Below are 9 point defects in crystals that contain antimony with their change in volume per atom and distance to the site's neighbours. Each value was calculated in UPET 0.3.1 with PET-MAD-S 1.6.

```json
[
  {"crystal": "Cu3SbSe4", "crystal structure": "I-42m", "defect": "Si-doped, cell of 32 atoms", "change in volume (%)": -2.5, "mean distance to neighbours (Å)": 2.32},
  {"crystal": "AlGa3Sb2As2", "crystal structure": "P3m1", "defect": "Si-doped, cell of 32 atoms", "change in volume (%)": -1.9, "mean distance to neighbours (Å)": 2.40},
  {"crystal": "Ga2SbP", "crystal structure": "P3m1", "defect": "Si-doped, cell of 36 atoms", "change in volume (%)": -1.8, "mean distance to neighbours (Å)": 2.37},
  {"crystal": "In6Sb5As", "crystal structure": "P3m1", "defect": "6.67% Sn", "change in volume (%)": 0.0, "mean distance to neighbours (Å)": 2.77},
  {"crystal": "CuSbS2", "crystal structure": "Pnma", "defect": "Sn-doped, cell of 32 atoms", "change in volume (%)": 0.2, "mean distance to neighbours (Å)": 2.63},
  {"crystal": "Al2SbP", "crystal structure": "Ima2", "defect": "As-doped, cell of 32 atoms", "change in volume (%)": 0.7, "mean distance to neighbours (Å)": 2.50},
  {"crystal": "Ge2BiSb3Te8", "crystal structure": "P1", "defect": "Pb-doped, cell of 28 atoms", "change in volume (%)": 1.5, "mean distance to neighbours (Å)": 3.22},
  {"crystal": "Ga4SbAs3", "crystal structure": "R3m", "defect": "Te-doped, cell of 32 atoms", "change in volume (%)": 2.3, "mean distance to neighbours (Å)": 2.71},
  {"crystal": "AlSb", "crystal structure": "zinc blende", "defect": "6.25% Te", "change in volume (%)": 0.0, "mean distance to neighbours (Å)": 2.77}
]
```

The table shows a trend. Where the distance to the site's neighbours is larger, the change in volume per atom is mostly larger. The trend does not hold for In6Sb5As with 6.67% Sn and As-doped Al2SbP. Distance to the site's neighbours: 2.77 Å for In6Sb5As with 6.67% Sn, 2.50 Å for As-doped Al2SbP. Change in volume per atom: 0.0 % for In6Sb5As with 6.67% Sn, 0.7 % for As-doped Al2SbP. So In6Sb5As with 6.67% Sn has the larger distance to the site's neighbours, but its change in volume per atom is smaller. Among these crystals, the distance to the site's neighbours of Pb-doped Ge2BiSb3Te8 is largest, at 3.22 Å. The distance to the site's neighbours of Si-doped Cu3SbSe4 is smallest, at 2.32 Å.